We calculated the change in volume per atom, distance to the site's neighbours and substitution energy of 16 chlorine-doped crystals that contain sulfur with PBE+D3(BJ), using VASP 6.6.1, and collected the results in the table below.

| crystal | crystal structure | defect | change in volume (%) | mean distance to neighbours (Å) | substitution energy (eV) |
|---|---|---|---|---|---|
| VSeS | P6_3mc | Cl-doped, cell of 24 atoms | 1.8 | 2.456 | −0.306 |
| W2SeS3 | P-6m2 | Cl-doped, cell of 36 atoms | −0.1 | 2.510 | 1.639 |
| Mo2SeS3 | P3m1 | Cl-doped, cell of 24 atoms | 0.3 | 2.518 | 1.259 |
| TaPtSeS3 | P3m1 | Cl-doped, cell of 24 atoms | 0.5 | 2.522 | 0.757 |
| TaMoSe2S2 | P-6m2 | Cl-doped, cell of 24 atoms | 0.5 | 2.561 | −0.466 |
| Hf2TiSe3S3 | P3m1 | Cl-doped, cell of 36 atoms | 0.1 | 2.587 | −0.901 |
| TaS2 | CdI2 type | Cl-doped, cell of 27 atoms | 1.3 | 2.623 | −0.534 |
| Al4TeSeS2 | P3m1 | Cl-doped, cell of 32 atoms | 0.6 | 2.628 | 0.922 |
| Hf3SeS5 | P3m1 | Cl-doped, cell of 36 atoms | −0.2 | 2.641 | −0.016 |
| ZrTiSe2S2 | Pm | Cl-doped, cell of 24 atoms | 0.7 | 2.642 | −0.462 |
| HfSeS | P2_1/m | Cl-doped, cell of 24 atoms | −0.1 | 2.673 | −0.044 |
| HgS | P3_221 | Cl-doped, cell of 24 atoms | 0.3 | 2.674 | 0.269 |
| ZrHf2Se4S2 | Cm | Cl-doped, cell of 27 atoms | −0.6 | 2.687 | −0.737 |
| GaIn3Se2S2 | R3m | Cl-doped, cell of 32 atoms | 0.0 | 2.734 | 0.274 |
| TiSn2Se5S | P3m1 | Cl-doped, cell of 36 atoms | 0.2 | 2.753 | −0.784 |
| HfSnSe3S | P3m1 | Cl-doped, cell of 24 atoms | 1.5 | 2.783 | −0.326 |

Within this set of crystals, the change in volume per atom showed no clear dependence on the distance to the site's neighbours. Neutral defects were assumed throughout. Atoms added or removed were exchanged with the pure elements when computing defect energies.